For 13 crystals that contain arsenic, the elastic constant C44, bulk modulus and elastic constant C13 were computed at the PET-OMAD-S level in UPET 0.3.1 and are listed here.

```
crystal       structure  C44 (GPa)  bulk modulus (GPa)  C13 (GPa)
Bi4SbAs3            R3m         25                  42         29
Al3Ga5Sb3As5       P3m1         27                  58         29
AlIn3As4           P3m1         22                  56         30
GaIn4As5            R3m         22                  53         31
GaIn3As2P2          R3m         25                  61         35
AlGa2As2P          P3m1         33                  69         36
Ga3SbAs2          I-4m2         44                  57         42
In5As3N2            R3m         21                  70         46
B5Sb4As             R3m         64                 103         47
GaIn2BAs4           I-4         47                  69         53
Ga2AsP            P-4m2         53                  71         53
NbAs             I4_1md         76                 155        111
TaAs             I4_1md         89                 179        127
```

TaAs came out with the highest bulk modulus, 179 GPa, while Bi4SbAs3 had the lowest bulk modulus, 42 GPa. As a tendency, a higher bulk modulus went with a higher elastic constant C13 in this table. Al3Ga5Sb3As5 and GaIn4As5 went against the tendency. The bulk modulus was higher for Al3Ga5Sb3As5 (58 GPa) than for GaIn4As5 (53 GPa), while the elastic constant C13 of Al3Ga5Sb3As5 (29 GPa) was lower than that of GaIn4As5 (31 GPa). GaIn3As2P2 and Ga3SbAs2 also went against the trend: GaIn3As2P2 had the higher bulk modulus (61 GPa against 57 GPa), yet its elastic constant C13 was lower than that of Ga3SbAs2 (35 GPa against 42 GPa). We split the table into the 7 crystals that contain gallium and the rest. Their mean bulk moduli were 63 GPa and 101 GPa.